Formation energy, band gap on the k-point mesh and net spin moment per atom for a set of crystals that contain oxygen

Please find below the formation energy, band gap on the k-point mesh and net spin moment per atom of 8 crystals that contain oxygen, which I calculated with PBE+U in VASP. A gap below 0.1 eV counts as zero.

```
crystal              formation energy (eV/atom)  gap on the k-point mesh (eV)  net moment per atom (μB)
CoAuAsO4 (P2_1/c)                        −1.253                           1.2                      0.00
Ta2Zn2Ni2O9 (P-3c1)                      −2.353                           3.1                      0.00
CsNiSi3O8 (C2)                           −2.689                           2.0                      0.00
Ta2CdFeO7 (Ima2)                         −2.655                           2.0                      0.00
VP3O9 (Cc)                               −2.661                           2.3                      0.15
Na2V3MnO8 (R3c)                          −2.322                           1.8                      0.57
RbSrMnO3 (Cmce)                          −2.218                           0.1                      0.67
Mn5CuO8 (I-4m2)                          −1.860                           0.0                      1.43
```

Crystals with a larger band gap on the k-point mesh tend, on the whole, to have a smaller net spin moment per atom. This does not hold for VP3O9 and CoAuAsO4. The band gap on the k-point mesh of VP3O9 is larger, at 2.3 eV against 1.2 eV, but its net spin moment per atom is larger, at 0.15 μB against 0.00 μB. Of the crystals in the table, 3 contain manganese. Their mean net spin moment per atom is 0.89 μB, while that of the others is 0.03 μB.